Below are 8 crystals that contain gallium. Their effective electron mass, effective hole mass and minimum direct gap were calculated using TASK as implemented in GPAW. Relaxation of the structures had been done with PBEsol ahead of these runs. The mean atomic mass follows from the formula alone and needs no calculation.

| crystal | structure | electron mass (mₑ) | hole mass (mₑ) | minimum direct gap (eV) | mean atomic mass (u) |
|---|---|---|---|---|---|
| Al2GaAs3 | I-4m2 | 0.2 | 0.3 | 2.37 | 58 |
| AlGa2N3 | I-4m2 | 0.2 | 0.5 | 3.70 | 35 |
| GaAl3N4 | Pm | 0.3 | 0.7 | 4.98 | 26 |
| Al5GaN6 | P3m1 | 0.3 | 0.8 | 4.95 | 24 |
| Ga2O3 | C2/m | 0.3 | 3.1 | 4.00 | 37 |
| AlGa2N3 | Cc | 0.2 | 0.5 | 3.79 | 35 |
| AlGa3O6 | Cm | 0.3 | 3.1 | 4.54 | 33 |
| ScGa2N3 | I-4m2 | 0.3 | 0.8 | 3.61 | 38 |

Crystals with a larger effective electron mass tend to have a larger effective hole mass as well. The mean effective hole mass is 0.7 mₑ for the 5 crystals that contain nitrogen and 2.2 mₑ for the others.